Calculations with LDA in Quantum ESPRESSO gave the maximum zone-centre phonon frequency without LO shift, minimum optical phonon frequency, band gap and volume per atom of 8 crystals that contain tellurium. The table below shows the results.

```
crystal   structure  max. phonon at Γ, no LO shift (cm⁻¹)  min. optical phonon at Γ (cm⁻¹)  band gap (eV)  volume per atom (Å³)
MgCdTe2      P4/mmm                                 159.1                             30.8           0.00                 25.73
Sn3TeSe2      P-3m1                                 155.0                             36.9           0.00                 27.04
Mg2TeS         P3m1                                 352.3                             59.8           1.42                 26.64
Ca2TeS        P-6m2                                 260.9                             74.9           1.98                 31.94
ZrTe2     CdI2 type                                 227.1                            103.1           0.00                 27.67
RuTe2          Pnnm                                 250.8                            103.6           0.36                 22.40
Be2TeSe       I-42d                                 585.2                            111.5           1.97                 18.85
Mg3TeC        Pm-3m                                 533.0                            117.2           0.66                 17.16
```

Crystals with a higher maximum zone-centre phonon frequency without LO shift mostly have a larger band gap as well. Compare Mg3TeC and Ca2TeS. The maximum zone-centre phonon frequency without LO shift is 533.0 cm⁻¹ for Mg3TeC and 260.9 cm⁻¹ for Ca2TeS. The band gap is 0.66 eV for Mg3TeC and 1.98 eV for Ca2TeS. So Mg3TeC has the higher maximum zone-centre phonon frequency without LO shift but the smaller band gap. LDA usually gives band gaps that are smaller than those found by measurement.